## Point defects in crystals that contain arsenic compared by change in volume per atom and distance to the site's neighbours

For 12 point defects in crystals that contain arsenic we give the change in volume per atom and distance to the site's neighbours. All values were computed with SevenNet-l3i5 using SevenNet.

\begin{tabular}{lrrrr}
\hline
crystal & crystal structure & defect & change in volume (\%) & mean distance to neighbours (Å) \\
\hline
ZrRuAs & P-62m & Sc-doped, cell of 27 atoms & -0.093 & 3.0798 \\
Ga3In3As2P4 & P3m1 & Sb-doped, cell of 36 atoms & 1.170 & 2.7631 \\
Ga2InSb2As & P3m1 & Se-doped, cell of 24 atoms & 1.333 & 2.7572 \\
AlInSbAs & P3m1 & 16.7\% Sn & 1.942 & 2.7179 \\
Al2SbAs & P-4m2 & Se-doped, cell of 32 atoms & 0.113 & 2.6156 \\
CaCoAgAs2 & I-4m2 & Ni-doped, cell of 30 atoms & -0.068 & 2.6118 \\
Ga2CuAsS2 & I-4m2 & In-doped, cell of 30 atoms & 1.634 & 2.5736 \\
Al3InAs4 & Cm & 8.33\% Zn & -0.175 & 2.5213 \\
InAs & zinc blende & 6.25\% Mn & -1.735 & 2.5130 \\
Ga2AsN & P3m1 & S-doped, cell of 32 atoms & 4.741 & 2.4618 \\
Al2AsN & Cm & Sn-doped, cell of 32 atoms & 1.719 & 2.2335 \\
AlB3As2P2 & R3m & Ge-doped, cell of 32 atoms & 0.002 & 2.1075 \\
\hline
\end{tabular}

The largest distance to the site's neighbours belongs to Sc-doped ZrRuAs (3.0798 Å) and the smallest to Ge-doped AlB3As2P2 (2.1075 Å). No consistent trend connects the distance to the site's neighbours with the change in volume per atom in the table. For the 5 crystals that contain aluminium, the mean distance to the site's neighbours is 2.4392 Å. The remaining crystals give 2.6800 Å.